## Volume per atom, band gap and formation energy for a set of crystals that contain strontium

This table holds 18 crystals that contain strontium. Each row gives the volume per atom, band gap and formation energy, calculated with LAK in VASP.

```
crystal	structure	volume per atom (Å³)	band gap (eV)	formation energy (eV/atom)
CsSrBr2Cl	Pm	40.5	4.948	-2.50
SrTe	rock salt	39.1	2.328	-1.91
SrAl2In2	Imm2	26.2	0.000	-0.25
SrPtGe3	I4mm	21.2	0.000	-0.57
SrPtSi3	I4mm	18.6	0.000	-0.58
SrO	rock salt	17.6	3.836	-3.03
SrBi2O6	P-31m	16.4	1.580	-1.51
SrPbO3	Imma	15.3	0.707	-1.99
BaSrHfPbO6	F-43m	15.1	2.754	-2.84
SrZrO3	R3m	14.6	4.092	-3.61
BaSrAgSbO6	I-4	14.4	0.994	-2.00
BaSrScNbO6	R3	14.1	3.375	-3.42
Sr2AgSbO6	I4/m	13.8	0.923	-2.02
Sr2TiSnO6	Pmm2	13.0	2.586	-3.02
Sr2TiSnO6	Fm-3m	12.9	3.577	-3.03
BaSrTi2O6	Fm-3m	12.8	2.314	-3.47
SrSnB2O6	R-3	12.1	4.731	-2.71
SrCaTi2O6	Fm-3m	12.0	2.455	-3.48
```

The formation energy and the band gap tend to move in opposite directions. A higher formation energy usually goes with a smaller band gap. An exception is CsSrBr2Cl against SrCaTi2O6. Its formation energy is higher (-2.50 eV/atom against -3.48 eV/atom), yet its band gap is larger (4.948 eV against 2.455 eV). We see the same break with SrSnB2O6 and BaSrTi2O6. For SrSnB2O6, the formation energy is -2.71 eV/atom and the band gap is 4.731 eV. For BaSrTi2O6, the formation energy is -3.47 eV/atom and the band gap is 2.314 eV. So SrSnB2O6 has the higher formation energy, yet its band gap is larger. SrAl2In2 has the highest formation energy in the table, at -0.25 eV/atom. SrZrO3 has the lowest, at -3.61 eV/atom.